### Data: mean nearest-neighbour distance, minimum direct gap, ionisation energy and surface energy of films with (10-11) faces

For each of 10 films with (10-11) faces, the table gives mean nearest-neighbour distance, minimum direct gap, ionisation energy and surface energy. These are r2SCAN results obtained with the unnamed code.

```json
[
  {"crystal": "SrTa2O6(10-11)", "crystal structure": "P-31m", "film": "10.4 Å", "mean nearest-neighbour distance (Å)": 1.9677, "minimum direct gap (eV)": 4.92, "ionisation energy (eV)": 7.43, "surface energy (J/m²)": 0.77},
  {"crystal": "MgGeO3(10-11)", "crystal structure": "R-3", "film": "4.1 Å", "mean nearest-neighbour distance (Å)": 1.8908, "minimum direct gap (eV)": 3.75, "ionisation energy (eV)": 5.60, "surface energy (J/m²)": 1.33},
  {"crystal": "TiZnO3(10-11)", "crystal structure": "R-3", "film": "12.5 Å", "mean nearest-neighbour distance (Å)": 1.8696, "minimum direct gap (eV)": 3.28, "ionisation energy (eV)": 6.95, "surface energy (J/m²)": 1.26},
  {"crystal": "Hf2CN4(10-11)", "crystal structure": "P-3m1", "film": "8.5 Å", "mean nearest-neighbour distance (Å)": 1.7067, "minimum direct gap (eV)": 3.26, "ionisation energy (eV)": 5.77, "surface energy (J/m²)": 1.01},
  {"crystal": "CaSnO3(10-11)", "crystal structure": "R-3", "film": "9.1 Å", "mean nearest-neighbour distance (Å)": 2.0593, "minimum direct gap (eV)": 2.82, "ionisation energy (eV)": 5.23, "surface energy (J/m²)": 1.45},
  {"crystal": "ZnGeO3(10-11)", "crystal structure": "R-3", "film": "16.5 Å", "mean nearest-neighbour distance (Å)": 1.8558, "minimum direct gap (eV)": 2.43, "ionisation energy (eV)": 7.32, "surface energy (J/m²)": 1.56},
  {"crystal": "SrMg2As2(10-11)", "crystal structure": "P-3m1", "film": "16.9 Å", "mean nearest-neighbour distance (Å)": 2.7542, "minimum direct gap (eV)": 2.07, "ionisation energy (eV)": 3.94, "surface energy (J/m²)": 0.56},
  {"crystal": "Sc2O3(10-11)", "crystal structure": "P-3m1", "film": "10.3 Å", "mean nearest-neighbour distance (Å)": 1.9826, "minimum direct gap (eV)": 1.85, "ionisation energy (eV)": 3.59, "surface energy (J/m²)": 2.06},
  {"crystal": "Ca2SF2(10-11)", "crystal structure": "P-3m1", "film": "9.0 Å", "mean nearest-neighbour distance (Å)": 2.3027, "minimum direct gap (eV)": 1.48, "ionisation energy (eV)": 2.37, "surface energy (J/m²)": 1.31},
  {"crystal": "BaCd2As2(10-11)", "crystal structure": "P-3m1", "film": "10.4 Å", "mean nearest-neighbour distance (Å)": 2.7910, "minimum direct gap (eV)": 0.66, "ionisation energy (eV)": 4.57, "surface energy (J/m²)": 0.73}
]
```

Ionisation energy: maximum 7.43 eV (SrTa2O6(10-11)), minimum 2.37 eV (Ca2SF2(10-11)). As a tendency, ionisation energy is higher in crystals whose minimum direct gap is larger. Against the tendency: minimum direct gap 3.75 eV for MgGeO3(10-11) and 2.43 eV for ZnGeO3(10-11), ionisation energy 5.60 eV and 7.32 eV. The ionisation energy of MgGeO3(10-11) is thus lower despite its larger minimum direct gap. The mean ionisation energy is 6.02 eV among the 6 crystals that contain oxygen and 4.16 eV among the others.